Calculated mean nearest-neighbour distance and surface energy for films that contain oxygen

Calculated with MACE-MPA-0 in MACE 0.3.16, the mean nearest-neighbour distance and surface energy of 14 films that contain oxygen are listed here.

| crystal | crystal structure | film | mean nearest-neighbour distance (Å) | surface energy (J/m²) |
|---|---|---|---|---|
| GeO2(001) | P4_12_12 | 9.1 Å | 1.73 | 1.343 |
| AlCuO2(100) | Pna2_1 | 5.2 Å | 1.79 | 0.547 |
| Ag2SeO4(001) | Fddd | 9.4 Å | 1.87 | 0.326 |
| Ga2O3(0001) | R-3c | 6.8 Å | 1.88 | 0.895 |
| TiZnO3(0001) | R-3 | 9.2 Å | 1.91 | 0.633 |
| GaInCu2O4(10-10) | P-3m1 | 8.2 Å | 1.91 | 0.568 |
| NbNO(110) | I4_1md | 8.4 Å | 1.92 | 1.123 |
| AlInO3(10-10) | P6_3/mmc | 11.3 Å | 1.93 | 0.911 |
| ScHfTaO6(100) | P4_2nm | 4.8 Å | 1.94 | 1.012 |
| Li2TiO3(010) | Immm | 3.9 Å | 1.97 | 0.487 |
| SrCu2O3(100) | Cmmm | 7.8 Å | 2.00 | 0.693 |
| ZnSn2O5(001) | Cmcm | 15.6 Å | 2.02 | 1.437 |
| Ba2SnO4(001) | I4/mmm | 13.3 Å | 2.29 | 0.516 |
| Ba2PbO4(001) | I4/mmm | 20.1 Å | 2.32 | 0.566 |

- In these data, surface energy does not follow mean nearest-neighbour distance in any clear way.
- Ag2SeO4(001) and Ga2O3(0001) have nearly the same mean nearest-neighbour distance, 1.87 Å and 1.88 Å, but clearly different surface energies, 0.326 J/m² and 0.895 J/m².
- At the ends of the surface energy range stand Ag2SeO4(001), with 0.326 J/m², and ZnSn2O5(001), with 1.437 J/m².